Table of effective hole mass, density and minimum direct gap for crystals that contain indium

Calculated effective hole mass, density and minimum direct gap are given for 7 crystals that contain indium. The calculations used PBE+rVV10L and were run in VASP 6.6.1.

| crystal | structure | hole mass (mₑ) | density (g/cm³) | minimum direct gap (eV) |
|---|---|---|---|---|
| Al5Ga2InSb2As6 | Pm | 0.3 | 4.40 | 0.483 |
| InP | wurtzite | 0.1 | 4.64 | 0.542 |
| InBSbP | R3m | 0.1 | 5.24 | 0.550 |
| Ga3InSe4 | P3m1 | 0.2 | 5.00 | 0.578 |
| LiLu4InS8 | F-43m | 0.5 | 5.43 | 0.817 |
| YGaInN3 | P3m1 | 0.7 | 7.04 | 1.232 |
| YAlInN3 | P3m1 | 0.7 | 6.30 | 1.899 |

A higher density mostly goes with a larger minimum direct gap in this set. InBSbP and Ga3InSe4 do not follow this tendency. InBSbP has the higher density (5.24 g/cm³ against 5.00 g/cm³), but its minimum direct gap (0.550 eV) is smaller than that of Ga3InSe4 (0.578 eV).